# Defect formation energy and maximum shift of a host atom of point defects in crystals that contain indium

For 14 point defects in crystals that contain indium, we calculated the defect formation energy and maximum shift of a host atom with PBEsol in GPAW 26.7.0, and the results are collected in the table below.

```
crystal     crystal structure                                              defect  defect formation energy (eV)  max. shift of a host atom (Å)
AlGa4InAs6               P3m1                   As interstitial, cell of 37 atoms                          2.35                           1.46
InC                 rock salt                    B interstitial, cell of 33 atoms                         -0.24                           0.66
In2S3                    R-3c                         S vacancy, cell of 29 atoms                          1.05                           0.58
GaInAs2                   R3m                        Ga vacancy, cell of 27 atoms                          3.19                           0.52
InS                      Pnnm                        In vacancy, cell of 31 atoms                          3.27                           0.46
GaInS3                    R32                   Li interstitial, cell of 31 atoms                         -1.10                           0.34
VInC2                     R3m                        In vacancy, cell of 27 atoms                          4.69                           0.26
Al3InP4                 P-43m                  In-on-P antisite, cell of 32 atoms                          3.86                           0.24
InN                 rock salt                  In-on-N antisite, cell of 32 atoms                          7.17                           0.22
InSbTe2Se                   –  Te vacancy (next to 3 Sb), sheet, cell of 34 atoms                          1.34                           0.18
InAs                 wurtzite                   Ar interstitial, cell of 37 atoms                          2.17                           0.17
Li2InIr                 F-43m                        Ir vacancy, cell of 31 atoms                          0.24                           0.09
AlIn5As6                 P3m1   Al-on-As antisite (site 4 of 6), cell of 36 atoms                          2.25                           0.09
Nb6InSn                  Pm-3                 Sn-on-In antisite, cell of 32 atoms                         -0.80                           0.01
```

No clear relation between maximum shift of a host atom and defect formation energy is apparent in this table. Separating the 3 crystals that contain gallium from the rest gives mean maximum shifts of a host atom of 0.77 Å and 0.27 Å, respectively. The As interstitial in AlGa4InAs6 shows the largest maximum shift of a host atom in the set, 1.46 Å, and the Sn-on-In antisite in Nb6InSn the smallest, 0.01 Å. The defects are neutral, and their energies refer to atoms exchanged with the pure elements.